# Band gap and density in a set of crystals of space group Cm that contain thallium

The table gives calculated band gap and density for 6 crystals of space group Cm that contain thallium. The calculations were done in VASP 6.6.1 at the PBE level. Only the mean atomic mass is not a calculated result here. It follows from the formula alone. In general, PBE gives band gaps that are smaller than what is measured.

```
crystal,band gap (eV),mean atomic mass (u),density (g/cm³)
Mg10Al3Tl,0.00,37.7,2.845
AlInTl4Sb6,0.00,140.8,6.322
Zn3Al2GaTl3O12,0.65,53.6,7.166
Ti2Tl2AsPSe10,0.85,87.5,4.755
Tl3AsSe2S,0.91,125.4,6.697
InTlBi2F8,3.32,74.1,5.505
```

The 3 crystals that contain aluminium have a mean band gap of 0.22 eV, compared with 1.69 eV for the others. For these crystals, the band gap does not follow the density in any obvious way.